Calculated mean nearest-neighbour distance, density and formation energy for crystals of three elements

For 11 crystals of three elements, the table reports the mean nearest-neighbour distance, density and formation energy, computed at the PBE level in CP2K.

```
crystal   structure  mean nearest-neighbour distance (Å)  density (g/cm³)  formation energy (eV/atom)
HfMoO5         I4mm                               1.8672              4.4                      −2.434
IrWO5          Amm2                               1.8929              8.2                      −1.468
Ni2NCl         P4_2                               1.9200              4.7                       0.072
ZrNb3O8        Cmmm                               2.0554              5.6                      −2.675
Ag3BS3         R-3c                               2.1722              4.8                      −0.207
Ni3PtGe4         Pm                               2.4019              9.3                      −0.319
Pd3PtGe4         Pm                               2.5253              9.9                      −0.435
ZrTiSi          R3m                               2.5319              4.7                      −0.276
In2AsP          R3m                               2.6151              4.9                      −0.253
TiAl2Pd3      P-3m1                               2.6862              7.7                      −0.796
ZrPbTe3        P4mm                               2.8651              5.7                      −0.533
```

Of the crystals listed, Ni2NCl has the highest formation energy (0.072 eV/atom) and ZrNb3O8 the lowest (−2.675 eV/atom). These data do not suggest a clear dependence of the formation energy on the density. The mean formation energy is −2.192 eV/atom for the 3 crystals that contain oxygen and −0.343 eV/atom for the rest of the table. ZrNb3O8 and ZrPbTe3 differ little in the density, at 5.6 g/cm³ and 5.7 g/cm³, but their formation energy, −2.675 eV/atom and −0.533 eV/atom, is distinctly different.

It should be kept in mind that PBE generally gives volumes slightly above the measured values. The densities are therefore slightly too low.